What follows are calculated density, volume per atom and net spin moment per atom for 9 crystals that contain gadolinium. I did the calculations in VASP at the PBEsol level.

| crystal | structure | density (g/cm³) | volume per atom (Å³) | net moment per atom (μB) |
|---|---|---|---|---|
| Gd2Se2O | Pnma | 7.4 | 21.92 | 2.8 |
| GdPt2Si2 | I4/mmm | 11.8 | 16.93 | 1.4 |
| GdC2 | I4/mmm | 7.2 | 13.96 | 2.3 |
| GdMgNi4 | F-43m | 8.3 | 13.80 | 1.1 |
| GdYTe2 | P-6m2 | 7.2 | 28.76 | 2.1 |
| GdPtBi | P4_2/mmc | 12.0 | 25.82 | 2.4 |
| GdBrO | P4/nmm | 6.9 | 20.40 | 2.3 |
| GdGaO3 | C2/m | 7.2 | 12.66 | 1.4 |
| GdCrGe3 | P6_3/mmc | 8.1 | 17.55 | 1.6 |

- Of all the crystals here, Gd2Se2O has the largest net spin moment per atom, 2.8 μB, and GdMgNi4 the smallest net spin moment per atom, 1.1 μB.
- Where the volume per atom is larger, the net spin moment per atom is mostly larger as well.
- I'd point out GdYTe2 and Gd2Se2O as a counterexample. GdYTe2 has a volume per atom of 28.76 Å³ and Gd2Se2O one of 21.92 Å³, while their net spin moments per atom are 2.1 μB and 2.8 μB, so the net spin moment per atom of GdYTe2 is smaller.
- GdCrGe3 is another exception: its volume per atom is larger than that of GdC2 (17.55 Å³ against 13.96 Å³), yet its net spin moment per atom is smaller (1.6 μB against 2.3 μB).
- With a volume per atom of 13.96 Å³, GdC2 is close to GdMgNi4 at 13.80 Å³. Their net spin moments per atom, though, are 2.3 μB and 1.1 μB.